## Band gaps for a set of crystals of space group Pmn2_1

So far, 6 crystals of space group Pmn2_1 have been calculated with PBEsol in PySCF 2.15.1, and their band gaps are listed in the table. All structures come from an earlier relaxation with PBE. As for the mean atomic mass, it is given by the formula rather than computed.

```
crystal  band gap (eV)  mean atomic mass (u)
CdPbTe2           0.40                143.70
CdPbSe2           0.81                119.39
CdPbS2            1.33                 95.93
OsBiP             0.00                143.39
RuAsP             0.49                 68.99
FeSbAs            0.00                 84.18
```

Across these crystals, band gap does not follow mean atomic mass in any obvious way.